Calculated with LDA in CP2K: density of states near the Fermi level and volume per atom of 13 crystals that contain lanthanum.

| crystal | structure | DOS within 0.2 eV of the Fermi level (states/eV per atom) | volume per atom (Å³) |
|---|---|---|---|
| LaCuO3 | R-3c | 0.26 | 11.131 |
| LaH2 | fluorite | 0.29 | 14.384 |
| LaC2 | I4/mmm | 0.29 | 16.225 |
| LaAl2Ge2 | P-3m1 | 0.35 | 21.485 |
| LaZn5 | P6/mmm | 0.39 | 16.913 |
| LaZnSb2 | P4/nmm | 0.41 | 24.943 |
| LaCo2B2 | I4/mmm | 0.42 | 12.646 |
| LaMg3 | Fm-3m | 0.45 | 25.440 |
| La3Pb7 | Cmmm | 0.49 | 28.613 |
| LaGa2 | P6/mmm | 0.52 | 22.553 |
| LaSbTe4 | P-6m2 | 0.61 | 33.676 |
| La2Ni2I | P-6m2 | 0.89 | 24.343 |
| La2P | I4/mmm | 1.18 | 26.217 |

Of all entries, La2P shows the highest density of states near the Fermi level (1.18 states/eV per atom) and LaCuO3 the lowest (0.26 states/eV per atom). The table shows a tendency: a larger volume per atom goes mostly with a higher density of states near the Fermi level. Against the trend, LaAl2Ge2 has a larger volume per atom than LaCo2B2, 21.485 Å³ against 12.646 Å³, and a density of states near the Fermi level that is lower, 0.35 states/eV per atom against 0.42 states/eV per atom.